Calculated density, minimum direct gap and volume per atom of crystals that contain tantalum

Calculations with r2SCAN+D3(BJ)-ATM in the unnamed code give the density, minimum direct gap and volume per atom of the 9 crystals that contain tantalum collected in the table. The mean atomic mass is not a result of the calculations. It follows directly from the chemical formula.

| crystal | structure | density (g/cm³) | mean atomic mass (u) | minimum direct gap (eV) | volume per atom (Å³) |
|---|---|---|---|---|---|
| CsTaO3 | cubic perovskite | 8.70 | 72.37 | 2.27 | 13.82 |
| Ba2LaTaO6 | R-3 | 7.13 | 69.05 | 4.31 | 16.09 |
| K2TaNbO6 | P4/mmm | 5.87 | 44.80 | 2.42 | 12.67 |
| Sc2TaNbO8 | Cmmm | 5.76 | 40.98 | 2.78 | 11.81 |
| SrTa2O6 | P-31m | 7.04 | 60.61 | 4.96 | 14.29 |
| RbTaO3 | R3m | 7.93 | 62.88 | 3.48 | 13.17 |
| K3TaO8 | I-42m | 3.99 | 35.52 | 4.15 | 14.77 |
| K2TaBiO6 | Fm-3m | 6.98 | 56.41 | 1.24 | 13.41 |
| TaIrO4 | P2_1/c | 11.84 | 72.86 | 1.08 | 10.22 |

The largest volume per atom in the table belongs to Ba2LaTaO6, at 16.09 Å³, and the smallest to TaIrO4, at 10.22 Å³. By and large, minimum direct gap and volume per atom rise together in this table, with a larger minimum direct gap usually meaning a larger volume per atom.

Compare Sc2TaNbO8 with K2TaBiO6. The minimum direct gap of Sc2TaNbO8 is 2.78 eV, that of K2TaBiO6 1.24 eV, and yet the volume per atom of Sc2TaNbO8 (11.81 Å³) is smaller than that of K2TaBiO6 (13.41 Å³). Another counter-example is provided by RbTaO3 and CsTaO3. Of the two, RbTaO3 has the larger minimum direct gap (3.48 eV against 2.27 eV), but its volume per atom (13.17 Å³) is smaller than that of CsTaO3 (13.82 Å³).